Results for crystals that contain niobium: Fermi velocity and Poisson's ratio

Here we collect 6 crystals that contain niobium and their Fermi velocity and Poisson's ratio. Every value was calculated with rev-vdW-DF2, using CP2K 2026.2.

\begin{tabular}{lrr}
\hline
crystal & mean Fermi velocity (×10⁵ m/s) & Poisson's ratio \\
\hline
NbB2 (P6/mmm) & 8.2 & 0.218 \\
ZrNbCN (P4/mmm) & 7.7 & 0.228 \\
NbN (rock salt) & 8.2 & 0.322 \\
TaNbW2 (F-43m) & 6.9 & 0.357 \\
Ta3Nb (Fm-3m) & 5.5 & 0.358 \\
NbP (P6\_3/mmc) & 4.3 & 0.376 \\
\hline
\end{tabular}

On the whole, the Fermi velocity and the Poisson's ratio move in opposite directions: a higher Fermi velocity tends to come with a lower Poisson's ratio. NbN and ZrNbCN do not follow this. The Fermi velocity of NbN is higher (8.2 ×10⁵ m/s versus 7.7 ×10⁵ m/s), but its Poisson's ratio of 0.322 is higher than the 0.228 of ZrNbCN. NbP comes out with the highest Poisson's ratio, at 0.376, while NbB2 has the lowest Poisson's ratio, at 0.218.